We consider here 16 crystals that contain phosphorus, whose Young's modulus, elastic constant C13 and elastic constant C11 were computed with PET-OMAD-S in UPET and are listed in the table that follows.

```
crystal	structure	Young's modulus (GPa)	C13 (GPa)	C11 (GPa)
GaIn3As2P2	R3m	75	35.4	105
Al8SbAsP6	R3m	94	42.4	130
AlIn2BiP2	P3m1	42	38.8	75
Nb6WP5C2	P3m1	304	152.0	315
AlIn4P5	R3m	84	39.9	118
Al4AsPS3	P-6m2	49	32.2	157
Al6AsP5	P3m1	107	43.6	144
Ti2P4Te	P-6m2	33	17.1	101
In2BSb2P	P3m1	66	41.5	85
LuPO4	I4_1/amd	172	60.4	211
In3BP4	R3m	76	47.1	100
Al4P2S3	P-6m2	63	31.3	166
Cs2AuPCl6	P4/mmm	36	14.5	74
Ga6SbAs4P	R3	90	26.1	115
Ga2AsP	P-4m2	103	53.2	135
Al4SbP2N	P-4m2	95	72.0	131
```

On the whole, crystals with a higher Young's modulus also have a higher elastic constant C13, though the tendency is not without exceptions. Compare Ga6SbAs4P with AlIn2BiP2: the Young's modulus is higher for Ga6SbAs4P (90 GPa, against 42 GPa), whereas the elastic constant C13 is lower (26.1 GPa, against 38.8 GPa). No crystal in the table exceeds Nb6WP5C2 in Young's modulus (304 GPa), and none falls below Ti2P4Te (33 GPa).